For 6 crystals that contain palladium, the elastic constant C12, volume per atom and elastic constant C13 given below were computed with VASP at the PBEsol level.

```
crystal	C12 (GPa)	volume per atom (Å³)	C13 (GPa)
LaPd2Ge2 (I4/mmm)	67.88	19.0	100
HgPdS2 (P3m1)	59.82	19.9	44
NiPdSiGe (P4mm)	161.48	13.4	127
K2PdF4 (P4/mmm)	11.72	18.1	13
In2Pd (P4/mmm)	55.47	20.8	76
K2PdBr4 (P4/mmm)	4.88	33.1	7
```

A larger volume per atom is, for the most part, accompanied by a lower elastic constant C12. This tendency is not without exceptions. Although HgPdS2 has the larger volume per atom (19.9 Å³ against 18.1 Å³ for K2PdF4), its elastic constant C12 of 59.82 GPa is higher than that of K2PdF4, 11.72 GPa. The largest volume per atom in the table, 33.1 Å³, belongs to K2PdBr4, and the smallest, 13.4 Å³, to NiPdSiGe.